# Overview of the calculated maximum atomic spin moment and gap between filled and empty levels of point defects in crystals that contain oxygen

The maximum atomic spin moment and gap between filled and empty levels reported here for 8 point defects in crystals that contain oxygen are calculated values. They were obtained with the unnamed code, using HSE06. Prior to these calculations, all structures had been relaxed with r2SCAN.

| crystal | crystal structure | defect | max. spin moment of an atom (μB) | gap between filled and empty levels (eV) |
|---|---|---|---|---|
| Hf3TiO8 | P-43m | Y-doped, cell of 48 atoms | 0.053 | 0.000 |
| BaO2 | I4/mmm | far pair of B dopants, cell of 24 atoms | 0.081 | 0.532 |
| Sc2AlInO6 | R3 | Pb-doped, cell of 40 atoms | 0.153 | 1.106 |
| ScGaCu2O4 | P-3m1 | Ga vacancy, cell of 31 atoms | 0.280 | 0.000 |
| YTaO4 | C2/c | Mg-doped, cell of 24 atoms | 0.280 | 0.245 |
| Lu3GaO6 | R-3 | Ga vacancy (site 2 of 2), cell of 39 atoms | 0.374 | 0.000 |
| Ba3MgTaNbO9 | P3m1 | Ba vacancy (site 2 of 3), cell of 29 atoms | 0.452 | 0.000 |
| SnO2 | P4_2/mnm | Mn-doped, cell of 24 atoms | 2.841 | 2.517 |

Within this set, the maximum atomic spin moments and gaps between filled and empty levels show no evident correlation.